We computed bulk modulus, shear modulus and lattice parameter a with PBEsol in the unnamed code for 6 crystals of space group Pbam, and the table gives the results.

```
crystal   bulk modulus (GPa)  shear modulus (GPa)   a (Å)
Zn2SiO4               184.86                71.47  4.9166
Ca2Ir2O5              179.85                65.68  5.1213
Zn2SnO4               161.19                60.26  5.1773
Ca2PtO4               128.25                59.28  5.7097
Cd2SnO4               149.09                47.46  5.5712
Nb2O5                  21.00                19.50  5.6541
```

On the whole, a crystal with a higher bulk modulus usually has a smaller lattice parameter a. The tendency does not hold for Ca2PtO4 and Nb2O5. The bulk modulus is 128.25 GPa for Ca2PtO4 and 21.00 GPa for Nb2O5, while the lattice parameter a is 5.7097 Å and 5.6541 Å respectively, so the lattice parameter a of Ca2PtO4 is larger.